## Point defects in crystals that contain phosphorus: distance to the site's neighbours and change in volume per atom

For 9 point defects in crystals that contain phosphorus, the distance to the site's neighbours and change in volume per atom were calculated with GFN1-xTB in tblite 0.8.0, and the results are collected in the table.

```
crystal   crystal structure                                              defect  mean distance to neighbours (Å)  change in volume (%)
AlInAsP                 R3m                                            12.5% Sn                            2.614                 -0.26
Al5GaP6                  Pm                          As-doped, cell of 24 atoms                            2.451                 -0.13
Al3AsP2                P3m1                          Sb-doped, cell of 48 atoms                            2.581                  0.46
Ga5In2P7                R3m                                            6.67% Zn                            2.514                  0.69
In5AsP4                 R3m                                             8.33% S                            2.603                  0.69
GaInP2                  R3m  14.3% Pb, +1.5% biaxial strain in the (0001) plane                            2.695                  0.98
In6AsP5                P3m1                          Se-doped, cell of 36 atoms                            2.687                  1.10
AlInP2                 P3m1                                              25% Pb                            2.648                  2.34
AlP             zinc blende                                            12.5% Te                            2.756                  4.73
```

As a rule, the crystals with the larger change in volume per atom are also those whose distance to the site's neighbours is larger. The trend does not hold everywhere. Compared with AlInAsP with 12.5% Sn, Ga5In2P7 with 6.67% Zn has a larger change in volume per atom (0.69 % against -0.26 %), but its distance to the site's neighbours is smaller (2.514 Å against 2.614 Å). Among these crystals, the distance to the site's neighbours is largest for AlP with 12.5% Te and smallest for As-doped Al5GaP6, at 2.756 Å and 2.451 Å respectively.